**Tabulated change in volume per atom and maximum gap near the Fermi level of point defects in crystals that contain silicon**

Listed below are 9 point defects in crystals that contain silicon together with their change in volume per atom and maximum gap near the Fermi level. These values were obtained from LDA calculations in GPAW.

```json
[
  {"crystal": "Si4Ge5Sn", "crystal structure": "I-4", "defect": "25% B", "change in volume (%)": -8.3, "max. gap near the Fermi level (eV)": 0.23},
  {"crystal": "SiGe", "crystal structure": "wurtzite", "defect": "B-doped, cell of 36 atoms", "change in volume (%)": -2.4, "max. gap near the Fermi level (eV)": 0.27},
  {"crystal": "SiC", "crystal structure": "P6_3mc", "defect": "25% N", "change in volume (%)": -1.9, "max. gap near the Fermi level (eV)": 1.60},
  {"crystal": "Si3Ge", "crystal structure": "C2/m", "defect": "12.5% P", "change in volume (%)": -1.1, "max. gap near the Fermi level (eV)": 0.43},
  {"crystal": "Si2Ge", "crystal structure": "P3m1", "defect": "P-doped, cell of 36 atoms", "change in volume (%)": -0.9, "max. gap near the Fermi level (eV)": 0.36},
  {"crystal": "Si5GeN8", "crystal structure": "Pm", "defect": "C-doped, cell of 42 atoms", "change in volume (%)": 1.0, "max. gap near the Fermi level (eV)": 2.76},
  {"crystal": "Si7Ge", "crystal structure": "R3m", "defect": "Sb-doped, cell of 32 atoms", "change in volume (%)": 1.0, "max. gap near the Fermi level (eV)": 0.33},
  {"crystal": "Mg2SiSnN4", "crystal structure": "I-4", "defect": "Sb-doped, cell of 32 atoms", "change in volume (%)": 4.0, "max. gap near the Fermi level (eV)": 1.81},
  {"crystal": "SiO2", "crystal structure": "rutile", "defect": "25% Se", "change in volume (%)": 11.2, "max. gap near the Fermi level (eV)": 2.12}
]
```

At 11.2 %, the change in volume per atom of SiO2 with 25% Se is the largest in this set. That of Si4Ge5Sn with 25% B, at -8.3 %, is the smallest. The data indicate that change in volume per atom and maximum gap near the Fermi level tend to increase together. A larger change in volume per atom is mostly accompanied by a larger maximum gap near the Fermi level. One exception is Sb-doped Si7Ge, compared with SiC with 25% N. Although the change in volume per atom of Sb-doped Si7Ge is larger (1.0 % against -1.9 %), its maximum gap near the Fermi level (0.33 eV) is smaller than that of SiC with 25% N (1.60 eV). A mean change in volume per atom of -1.8 % is obtained for the 6 crystals that contain germanium, against 4.4 % for all others.